### Films that contain mercury: calculated minimum direct gap, electron affinity and ionisation energy

Here we compare 10 films that contain mercury in terms of their minimum direct gap, electron affinity and ionisation energy. The values were computed with HSEsol, using VASP. The crystal structures had been relaxed beforehand with PBE.

```
crystal,crystal structure,film,minimum direct gap (eV),electron affinity (eV),ionisation energy (eV)
HgTe(110),zinc blende,11.8 Å,0.9,4.57,5.4
Hg2TeSe(11-20),P3m1,9.1 Å,1.3,4.56,5.9
HgSnPN(11-20),P3m1,7.9 Å,1.4,4.48,5.7
Hg2SeS(11-20),P3m1,6.5 Å,1.9,4.46,6.3
ZnHg2Te3(010),Imm2,13.8 Å,1.1,4.41,5.5
HgCdSe2(11-20),P3m1,6.6 Å,2.1,4.26,6.3
Cd2HgTe2Se(100),I-4m2,9.2 Å,1.5,4.26,5.8
HgZnTe2(11-20),P3m1,9.0 Å,1.8,3.97,5.8
CdHgSeS(11-20),P3m1,4.3 Å,2.7,3.78,6.4
Na2ZnHgSb2(100),–,"9 Å, Hg at the surface",0.2,3.47,3.7
```

As a rule, crystals with a larger minimum direct gap also tend to have a higher ionisation energy, though the tendency is not strict. The tendency breaks down for Cd2HgTe2Se(100) and Hg2TeSe(11-20): Cd2HgTe2Se(100) has the larger minimum direct gap of the two (1.5 eV against 1.3 eV), yet its ionisation energy (5.8 eV) is lower than that of Hg2TeSe(11-20) (5.9 eV).